Crystals of space group C2 and their minimum direct gap, density and mean nearest-neighbour distance

Below you'll find 7 crystals of space group C2 with their minimum direct gap, density and mean nearest-neighbour distance. These are calculated values. The method was r2SCAN, run in VASP 6.6.1. The mean atomic mass was not calculated. It is read off from the formula of each crystal.

```
crystal      minimum direct gap (eV)  density (g/cm³)  mean atomic mass (u)  mean nearest-neighbour distance (Å)
Li4GeCO6                       5.133             2.97                    17                                 1.64
In5As3P2                       0.452             5.23                    86                                 2.59
Rb4Ni3Pd3S8                    1.244             4.26                    61                                 2.52
AlIn3As2P2                     1.160             4.74                    73                                 2.47
AlGa2P3                        1.948             3.53                    43                                 2.36
TiGe2O6                        4.789             3.54                    32                                 1.76
Si3C2O10                       6.924             1.98                    18                                 1.48
```

The density ranges from 1.98 g/cm³ for Si3C2O10 to 5.23 g/cm³ for In5As3P2. Density and minimum direct gap mostly move in opposite directions. Where the density is higher, the minimum direct gap is usually smaller.

TiGe2O6 is one case that doesn't fit. Its density of 3.54 g/cm³ is higher than the 3.53 g/cm³ of AlGa2P3. Its minimum direct gap of 4.789 eV is larger than the 1.948 eV of AlGa2P3. The mean density is 2.83 g/cm³ for the 3 crystals that contain oxygen. It is 4.44 g/cm³ for all others.